Crystals of space group I4_1/amd that contain tantalum, lattice parameter c and band gap

The 10 crystals of space group I4_1/amd that contain tantalum in the table are listed with their lattice parameter c and band gap. These were obtained from calculations with PBEsol in VASP.

<table>
<tr><th>crystal</th><th>c (Å)</th><th>band gap (eV)</th></tr>
<tr><td>TaBO4</td><td>5.4908</td><td>3.5</td></tr>
<tr><td>TaAlO4</td><td>6.2027</td><td>3.8</td></tr>
<tr><td>TaGaO4</td><td>6.4007</td><td>3.7</td></tr>
<tr><td>TiTa</td><td>6.4905</td><td>0.0</td></tr>
<tr><td>TaBiO4</td><td>6.7632</td><td>2.8</td></tr>
<tr><td>TaInO4</td><td>7.0030</td><td>2.7</td></tr>
<tr><td>Ta2N</td><td>8.1356</td><td>0.0</td></tr>
<tr><td>TaVC2</td><td>8.5809</td><td>0.0</td></tr>
<tr><td>TaO2</td><td>8.6981</td><td>0.0</td></tr>
<tr><td>TaNbN2</td><td>8.7532</td><td>0.0</td></tr>
</table>

A larger band gap generally goes with a smaller lattice parameter c. An exception: TaInO4, with a larger band gap than TiTa (2.7 eV against 0.0 eV), has a lattice parameter c of 7.0030 Å, which is larger than the 6.4905 Å of TiTa. For the 6 crystals that contain oxygen, the band gap averages 2.8 eV, compared with 0.0 eV for all others. The values TaBO4 3.5 eV, TaAlO4 3.8 eV, TaGaO4 3.7 eV, TaInO4 2.7 eV show no steady trend in the band gap down the group.